**Mean nearest-neighbour distance, density of states near the Fermi level and surface energy for a set of films with (10-10) faces**

For 15 films with (10-10) faces, the mean nearest-neighbour distance, density of states near the Fermi level and surface energy given here were calculated with PBE, using VASP 6.6.1.

| crystal | crystal structure | film | mean nearest-neighbour distance (Å) | DOS within 0.2 eV of the Fermi level (states/eV per atom) | surface energy (J/m²) |
|---|---|---|---|---|---|
| Mg5In(10-10) | P-62m | 19.2 Å | 3.14 | 0.480 | 0.72 |
| IrTe2(10-10) | CdI2 type | 10.2 Å | 2.61 | 0.530 | 0.68 |
| Ir(10-10) | hcp | 14.3 Å | 2.69 | 1.392 | 2.28 |
| PdBi(10-10) | NiAs type | 11.2 Å | 2.83 | 0.690 | 0.64 |
| Co2NiSi6(10-10) | P-3m1 | 9.8 Å | 2.30 | 0.440 | 1.83 |
| Ni(10-10) | hcp | 8.6 Å | 2.44 | 1.890 | 1.93 |
| ZrHf2CN2(10-10) | P-3m1 | 8.4 Å | 2.14 | 0.326 | 2.69 |
| Hf3CN2(10-10) | P-3m1 | 11.2 Å | 2.17 | 0.258 | 2.65 |
| PtSb(10-10) | NiAs type | 14.6 Å | 2.75 | 0.549 | 0.56 |
| LiC6(10-10) | P6/mmm | 3.7 Å | 1.47 | 0.184 | 3.48 |
| Al3Ni2(10-10) | P-3m1 | 10.5 Å | 2.41 | 0.431 | 2.16 |
| ZrN(10-10) | NiAs type | 5.5 Å | 2.21 | 0.408 | 1.94 |
| AuSn(10-10) | NiAs type | 7.6 Å | 2.83 | 0.562 | 0.53 |
| Hf(10-10) | hcp | 8.3 Å | 3.07 | 1.325 | 1.85 |
| CoPd(10-10) | R-3m | 5.4 Å | 2.48 | 1.207 | 1.66 |

The density of states near the Fermi level ranges from 0.184 states/eV per atom for LiC6(10-10) to 1.890 states/eV per atom for Ni(10-10). The mean nearest-neighbour distance and the density of states near the Fermi level tend to rise together: a larger mean nearest-neighbour distance usually comes with a higher density of states near the Fermi level. Not every pair follows the pattern. For Mg5In(10-10) and Ni(10-10), the mean nearest-neighbour distances are 3.14 Å and 2.44 Å, so Mg5In(10-10) has the larger mean nearest-neighbour distance, yet the densities of states near the Fermi level are 0.480 states/eV per atom and 1.890 states/eV per atom, and the density of states near the Fermi level of Mg5In(10-10) is the lower one. For the 3 crystals in the table that contain carbon, the mean density of states near the Fermi level comes to 0.256 states/eV per atom. The remaining crystals have a mean of 0.825 states/eV per atom.